### Values of net spin moments per atom calculated for crystals of four elements

We calculated the net spin moments per atom of 9 crystals of four elements with PBE in PySCF 2.15.1 and list the results below. Structural relaxation preceded these calculations and used PBEsol. The column of mean atomic mass is fixed by the composition and does not depend on the calculations.

| crystal | net moment per atom (μB) | mean atomic mass (u) |
|---|---|---|
| EuYAl6Ru4 (P6/mmm) | 0.610 | 67.3 |
| CuH4Cl2O2 (C2/m) | 0.111 | 18.9 |
| EuHfCl2O2 (P4mm) | 1.165 | 72.2 |
| Eu2CuAgAs2 (P-6m2) | 2.335 | 104.2 |
| CoH4Cl2O2 (C2/m) | 0.333 | 18.4 |
| Ba2MnWO6 (Fm-3m) | 0.500 | 60.9 |
| Eu2CuAgP2 (P-6m2) | 2.337 | 89.5 |
| Eu2CuAgSb2 (P-6m2) | 2.337 | 119.8 |
| FeH4Cl2O2 (C2/m) | 0.444 | 18.1 |

Replacing one element by its heavier group neighbours does not shift the net spin moment per atom steadily either way: Eu2CuAgP2 2.337 μB, Eu2CuAgAs2 2.335 μB, Eu2CuAgSb2 2.337 μB. Crystals with a larger net spin moment per atom tend to have a higher mean atomic mass as well. FeH4Cl2O2 is an exception: its net spin moment per atom is larger than that of CuH4Cl2O2 (0.444 μB against 0.111 μB), yet its mean atomic mass is lower (18.1 u against 18.9 u). The 3 crystals that contain silver have a mean net spin moment per atom of 2.336 μB, the others one of 0.527 μB.